Here I have collected electron affinity and ionisation energy for 12 single layers. All values were calculated with HSEsol, using VASP 6.6.1. Structural relaxation was done beforehand with r2SCAN+D3(BJ).

| crystal | electron affinity (eV) | ionisation energy (eV) |
|---|---|---|
| BiSb5Te9 | 4.3 | 5.35 |
| Sb4Te5Se | 4.4 | 5.26 |
| In2TeSe | 4.1 | 6.14 |
| InSbS | 3.4 | 5.81 |
| V2O5 | 6.3 | 9.93 |
| Sb2S3 | 5.1 | 6.22 |
| PbI2 | 3.8 | 6.99 |
| CdBr2 | 3.6 | 8.09 |
| Bi2Te2Se | 4.6 | 5.89 |
| ScHO2 | 0.9 | 6.27 |
| As | 3.6 | 5.94 |
| Sb2Te3 | 4.3 | 5.34 |

Across these crystals, the electron affinity does not follow the ionisation energy in any obvious way. Taking the 5 crystals that contain tellurium separately, their mean ionisation energy comes to 5.60 eV, while the others average 7.04 eV. Sb2S3 and ScHO2 are almost equal in ionisation energy, at 6.22 eV and 6.27 eV, but clearly apart in electron affinity, at 5.1 eV and 0.9 eV.